This table collects the calculated formation energy, density, mean nearest-neighbour distance and density of states near the Fermi level of 16 crystals that contain titanium. Quantum ESPRESSO serves for all calculations, which use PBE.

```
crystal       structure  formation energy (eV/atom)  density (g/cm³)  mean nearest-neighbour distance (Å)  DOS within 0.2 eV of the Fermi level (states/eV per atom)
Ti2ZnN2            P4mm                     -0.8239              4.1                               1.9916                                                        0.5
Ti4O5              I4/m                     -2.7088              4.9                               2.0460                                                        0.4
TiBeB             P-6m2                     -0.5461              3.8                               2.0813                                                        0.4
Ti2NbCN2           P3m1                     -1.3059              6.2                               2.1428                                                        0.4
TiWCN            P4/mmm                     -0.5850             10.6                               2.1469                                                        0.5
NaTi2O3           P-3m1                     -2.4230              4.4                               2.1503                                                        0.3
TiNbCN              R3m                     -1.1085              6.6                               2.1652                                                        0.4
HfTi2WC4           C2/m                     -0.7084              9.7                               2.1812                                                        0.3
TiCrAlC           P-3m1                     -0.4687              4.6                               2.1930                                                        0.5
TiAlCoCu           P4mm                     -0.3425              6.3                               2.5212                                                        0.7
Ti2Al3PtRu4         R3m                     -0.8444              9.1                               2.5913                                                        0.3
TiGe2              Fddd                     -0.4229              6.6                               2.6416                                                        0.4
TiTaAl5Co        P4/mmm                     -0.2332              5.8                               2.6856                                                        0.6
TiMo5              P2/m                     -0.0887              9.3                               2.7082                                                        0.6
TiAu3            I4/mmm                     -0.2973             15.3                               2.8615                                                        0.8
Ti3Sn        Cu3Au type                     -0.2646              6.0                               2.9464                                                        1.4
```

A larger mean nearest-neighbour distance mostly goes with a higher formation energy in this set. The trend does not hold for NaTi2O3 and Ti2ZnN2. Although the mean nearest-neighbour distance of NaTi2O3 is larger (2.1503 Å against 1.9916 Å), its formation energy is lower (-2.4230 eV/atom against -0.8239 eV/atom). The trend also fails for TiNbCN relative to TiBeB. For TiNbCN we obtain a mean nearest-neighbour distance of 2.1652 Å and a formation energy of -1.1085 eV/atom, and for TiBeB the values are 2.0813 Å and -0.5461 eV/atom. Thus TiNbCN has the larger mean nearest-neighbour distance but the lower formation energy. Of all entries, TiMo5 shows the highest formation energy, at -0.0887 eV/atom, while Ti4O5 shows the lowest formation energy, at -2.7088 eV/atom. With PBE, volumes tend to exceed measured values slightly, which lowers the densities slightly. These calculations do not show whether all of these crystals can be made, and some of them exist only on paper.